# Table of shear modulus, Poisson's ratio and longitudinal speed of sound, crystals that contain germanium

Below are 12 crystals that contain germanium. For each, shear modulus, Poisson's ratio and longitudinal speed of sound were calculated with PBEsol, using the unnamed plane-wave code.

```
crystal      structure  shear modulus (GPa)  Poisson's ratio  longitudinal speed of sound (km/s)
Ag2GeTe3        Cmc2_1                   14             0.36                                3.30
SrCdGe           P-6m2                   27             0.24                                3.76
Ge11Pb3            R3m                   28             0.27                                3.77
GeSn5Se6          C2/m                   33             0.26                                4.03
Pt6SiGe2           P-6                   40             0.41                                4.01
BaPdSiGe2         I4mm                   45             0.28                                4.61
LaTaGe2O8        I-4m2                   65             0.34                                6.42
Ti4Ni3PtGe4      P-43m                   82             0.28                                5.92
RuSiGe          P4/nmm                   84             0.28                                6.09
WGe2            P6_222                  106             0.26                                5.21
Ca2SiGeO6        Fm-3m                  142             0.23                                9.21
BeGeN2           I-42d                  145             0.21                                8.94
```

- Crystals with a higher shear modulus mostly have a higher longitudinal speed of sound as well.
- WGe2 does not follow this. Its shear modulus is higher than that of LaTaGe2O8, 106 GPa against 65 GPa. Yet its longitudinal speed of sound is lower: 5.21 km/s against 6.42 km/s.
- The shear modulus is highest for BeGeN2 (145 GPa) and lowest for Ag2GeTe3 (14 GPa).